Crystals of space group P6_3/mmc: calculated longitudinal speed of sound and elastic constant C12

We report the longitudinal speed of sound and elastic constant C12 of 12 crystals of space group P6_3/mmc, calculated at the PBEsol level with VASP 6.6.1.

| crystal | longitudinal speed of sound (km/s) | C12 (GPa) |
|---|---|---|
| Ti3AlN2 | 8.850 | 88 |
| Ti3GaN2 | 7.995 | 89 |
| Ti3InN2 | 7.300 | 82 |
| SrIF | 3.764 | 40 |
| Nb2Al3Pt | 6.255 | 85 |
| GaBiO3 | 5.183 | 124 |
| Hf2GaC | 5.079 | 81 |
| NbPt3 | 4.845 | 199 |
| Li2MgSn | 4.576 | 31 |
| KNa2 | 3.161 | 4 |
| K3Bi | 2.527 | 11 |
| Na3Sb | 3.701 | 16 |

- In broad terms, the longitudinal speed of sound tends to be higher where the elastic constant C12 is higher.
- NbPt3 and Ti3InN2 run counter to this tendency. The elastic constant C12 of NbPt3 (199 GPa) exceeds that of Ti3InN2 (82 GPa), whereas the longitudinal speed of sound of NbPt3 (4.845 km/s) is lower than that of Ti3InN2 (7.300 km/s).
- Values of the longitudinal speed of sound range from 2.527 km/s for K3Bi to 8.850 km/s for Ti3AlN2.
- For Ti3AlN2 8.850 km/s, Ti3GaN2 7.995 km/s, Ti3InN2 7.300 km/s, where one element moves down its group while the rest of the composition is unchanged, each step lowers the longitudinal speed of sound.
- A mean longitudinal speed of sound of 8.048 km/s is obtained for the 3 crystals that contain nitrogen, as opposed to 4.343 km/s for the rest of the set.